The numbers below are calculated, not measured: Poisson's ratio and Debye temperature for 8 crystals that contain tantalum, obtained with PET-OMat-S in UPET 0.3.1.

| crystal | structure | Poisson's ratio | elastic Debye temperature (K) |
|---|---|---|---|
| Ta3W4Mo | Pm | 0.33 | 306 |
| Ti2Ta2VN5 | I4mm | 0.30 | 567 |
| TiTaPb2O6 | Pmm2 | 0.29 | 394 |
| Ta8NiPt3 | P422 | 0.32 | 302 |
| TiTaAl2 | Pmmm | 0.29 | 389 |
| TaMoCN | Pmm2 | 0.23 | 656 |
| Ta3NbN4 | C2/m | 0.28 | 549 |
| TaFe | CsCl type | 0.37 | 288 |

In this set, TaMoCN has the highest Debye temperature, 656 K, and TaFe the lowest, 288 K. On the whole, Debye temperature and Poisson's ratio move in opposite directions here. Where the Debye temperature is higher, the Poisson's ratio is usually lower. Ti2Ta2VN5 and TiTaPb2O6 go against the trend. The Debye temperature is higher for Ti2Ta2VN5 (567 K versus 394 K), but the Poisson's ratio of Ti2Ta2VN5 (0.30) is higher than that of TiTaPb2O6 (0.29).